Here we collect calculated values of the mean nearest-neighbour distance and work function for 18 films with (110) faces. Every value comes from PBEsol calculations run in VASP 6.6.1.

\begin{tabular}{lrrrr}
\hline
crystal & crystal structure & film & mean nearest-neighbour distance (Å) & work function (eV) \\
\hline
FeCoNiPt(110) & Pmm2 & 8.4 Å & 2.47 & 5.2 \\
CdS(110) & rock salt & 13.3 Å & 2.63 & 5.0 \\
NaLiO4(110) & P2/m & 10.2 Å & 1.62 & 4.7 \\
In2SbN(110) & – & 9 Å, N at the surface & 2.37 & 4.7 \\
FeRu2Sn(110) & Heusler & 4.3 Å & 2.51 & 4.7 \\
TiZn(110) & CsCl type & 13.1 Å & 2.68 & 4.6 \\
AlCu(110) & – & 8 Å, Al at the surface & 2.56 & 4.6 \\
VCoSi(110) & half-Heusler & 9.5 Å & 2.26 & 4.5 \\
GeSnSb2(110) & I-42d & 5.7 Å & 2.73 & 4.4 \\
NbP(110) & I4\_1md & 3.5 Å & 2.44 & 4.3 \\
HfRu(110) & CsCl type & 4.5 Å & 2.62 & 4.3 \\
TiAlCuIr(110) & – & 8 Å, Ti at the surface & 2.53 & 4.3 \\
Al(110) & fcc & 8.5 Å & 2.80 & 4.0 \\
InSn2(110) & – & 12 Å, In at the surface & 2.99 & 3.9 \\
LuYMgAl(110) & F-43m & 10.2 Å & 3.08 & 3.9 \\
Hf2Ni3Pt3Si3Ge(110) & – & 7 Å, Hf at the surface & 2.35 & 3.6 \\
ZrN(110) & rock salt & 4.8 Å & 2.21 & 3.2 \\
ZrSi2(110) & Cmcm & 14.3 Å & 2.53 & 3.2 \\
\hline
\end{tabular}

The mean work function is 3.8 eV among the 3 crystals that contain silicon and 4.4 eV among those that do not. Sorting the crystals by work function does not bring any clear order to the mean nearest-neighbour distance.